A table of maximum gap near the Fermi level and maximum atomic spin moment for point defects in crystals that contain hafnium

All values in the table are calculated results: the maximum gap near the Fermi level and maximum atomic spin moment of 13 point defects in crystals that contain hafnium, obtained with PBE in VASP.

```
crystal,crystal structure,defect,max. gap near the Fermi level (eV),max. spin moment of an atom (μB)
HfTiO4,Pmma,6.25% N,0.618,0.5
HfGe5N8,Pm,"C-doped, cell of 28 atoms",0.661,0.4
Hf3Si3N8,R3,12.5% C,1.034,0.4
HfSnPb2O6,Amm2,16.7% N,1.336,0.5
SrHfMoO6,F-43m,"Sr vacancy, cell of 35 atoms",1.506,0.1
ZrHf3O8,P1,"P-doped, cell of 24 atoms",1.674,0.3
HfZn2SnO6,R3,"Hf vacancy, cell of 39 atoms",2.190,0.4
HfSi2SnO8,I-4m2,25% B,2.203,0.2
ZrHfTi2O8,I-4,"Ti vacancy (site 2 of 2), cell of 23 atoms",2.443,0.6
MgHfN2,I-42d,"In-doped, cell of 32 atoms",2.450,0.1
ZrHfO4,P-4m2,"Zr vacancy, cell of 23 atoms",3.272,0.6
Zr2HfTiO8,I-42m,"H interstitial, cell of 25 atoms",3.288,0.5
HfO2,P2_1/c,"La-doped, cell of 24 atoms",4.158,0.3
```

- Of all the crystals in the table, La-doped HfO2 has the largest maximum gap near the Fermi level (4.158 eV) and HfTiO4 with 6.25% N the smallest (0.618 eV).
- We looked for a link between the maximum gap near the Fermi level and the maximum atomic spin moment, but in this table there is no clear one.
- The Ti vacancy in ZrHfTi2O8 and In-doped MgHfN2 have nearly the same maximum gap near the Fermi level (2.443 eV and 2.450 eV), but their maximum atomic spin moments are clearly different (0.6 μB and 0.1 μB).